## Electron affinity, surface energy, minimum direct gap and mean nearest-neighbour distance across films that contain mercury

Here are 19 films that contain mercury, each with its electron affinity, surface energy, minimum direct gap and mean nearest-neighbour distance. The numbers come from calculations with PBEsol, run in VASP.

| crystal | crystal structure | film | electron affinity (eV) | surface energy (J/m²) | minimum direct gap (eV) | mean nearest-neighbour distance (Å) |
|---|---|---|---|---|---|---|
| MgZnHgS3(11-20) | P3m1 | 6.0 Å | 3.957 | 0.443 | 1.97 | 2.35 |
| ZrHgS3(11-20) | R-3c | 13.2 Å | 5.270 | 0.479 | 0.90 | 2.42 |
| ZnHgSe2(11-20) | P3m1 | 4.1 Å | 3.817 | 0.187 | 1.99 | 2.42 |
| HgS(11-20) | wurtzite | 4.2 Å | 4.140 | 0.166 | 1.50 | 2.43 |
| Cd4HgS5(11-20) | R3m | 4.1 Å | 3.977 | 0.322 | 1.86 | 2.45 |
| Hg2SeS(010) | Cm | 4.3 Å | 4.075 | 0.143 | 1.46 | 2.48 |
| CdHgSeS(11-20) | P3m1 | 4.2 Å | 3.963 | 0.215 | 1.81 | 2.48 |
| ZnHgTeSe(11-20) | P3m1 | 12.9 Å | 4.607 | 0.220 | 0.66 | 2.52 |
| Hg5Se4S(11-20) | R3m | 8.6 Å | 4.758 | 0.182 | 0.58 | 2.56 |
| CdHg2Se3(11-20) | P3m1 | 6.5 Å | 4.486 | 0.270 | 0.89 | 2.60 |
| HgSe(110) | zinc blende | 13.1 Å | 5.024 | 0.195 | 0.22 | 2.60 |
| Hg2TeSe(110) | Pmc2_1 | 7.8 Å | 4.472 | 0.137 | 0.61 | 2.64 |
| ZnCdHgTe3(010) | Imm2 | 9.0 Å | 3.950 | 0.247 | 1.12 | 2.69 |
| Mg4HgTe5(100) | I-4 | 5.1 Å | 3.682 | 0.464 | 2.01 | 2.71 |
| Cd2Hg3Te4Se(100) | Imm2 | 6.8 Å | 4.118 | 0.235 | 0.97 | 2.72 |
| CdHg2Te3(11-20) | P3m1 | 9.2 Å | 4.191 | 0.202 | 0.83 | 2.77 |
| HgCdTe2(110) | Pmc2_1 | 11.9 Å | 4.303 | 0.186 | 0.76 | 2.77 |
| HgTe(100) | zinc blende | 6.9 Å | 4.150 | 0.200 | 0.74 | 2.78 |
| KHgSb(11-20) | P6_3/mmc | 4.8 Å | 2.622 | 0.382 | 1.15 | 2.90 |

The minimum direct gap spans a range from 0.22 eV for HgSe(110) to 2.01 eV for Mg4HgTe5(100). Crystals with a larger minimum direct gap tend to have a smaller electron affinity. Compare ZrHgS3(11-20) with Hg2TeSe(110). The minimum direct gap is 0.90 eV for ZrHgS3(11-20) and 0.61 eV for Hg2TeSe(110). The electron affinity is 5.270 eV for ZrHgS3(11-20) and 4.472 eV for Hg2TeSe(110). So ZrHgS3(11-20) has the larger minimum direct gap but the larger electron affinity.